## Crystals that contain aluminium, calculated elastic constant C44, formation energy, mean nearest-neighbour distance and bulk modulus

We ran PBEsol calculations in VASP for 14 crystals that contain aluminium. The table shows the resulting elastic constant C44, formation energy, mean nearest-neighbour distance and bulk modulus.

```
crystal,structure,C44 (GPa),formation energy (eV/atom),mean nearest-neighbour distance (Å),bulk modulus (GPa)
LiAlC,half-Heusler,118.36,-0.132,2.1181,134
Al3Ni4Sn,Im-3m,105.97,-0.498,2.5418,167
TiAlCoAg,P4mm,83.08,-0.312,2.5460,145
NbAlCoRu,P4mm,73.96,-0.430,2.5831,217
Al2BAsP2,I-4m2,60.06,-0.219,2.2303,97
Al5As3P2,I-4m2,54.22,-0.484,2.4118,78
Al2S3,R-3c,51.82,-1.101,2.3708,103
AlGaIn2O4,P-3m1,51.54,-1.888,2.0396,153
AlInS3,P6_3/mmc,43.01,-0.762,2.4154,85
AlGa2AsP2,P3m1,41.59,-0.407,2.3727,80
Al2InSb3,I-4m2,33.02,-0.090,2.6997,50
AlGaS3,R-3,30.94,-0.834,2.3715,98
Li2AlGaSe4,I-4,26.44,-0.971,2.4322,39
AlInSbAs,P3m1,20.87,-0.168,2.5612,54
```

A higher bulk modulus mostly goes with a higher elastic constant C44 here. AlGaS3 breaks the pattern when set beside Al5As3P2. Its bulk modulus is higher (98 GPa against 78 GPa). Its elastic constant C44, however, is lower (30.94 GPa against 54.22 GPa).

Of all entries, LiAlC has the highest elastic constant C44, 118.36 GPa. AlInSbAs has the lowest one, 20.87 GPa. 4 crystals in the table contain indium. Their mean elastic constant C44 is 37.11 GPa, compared with 64.64 GPa for the remaining ones.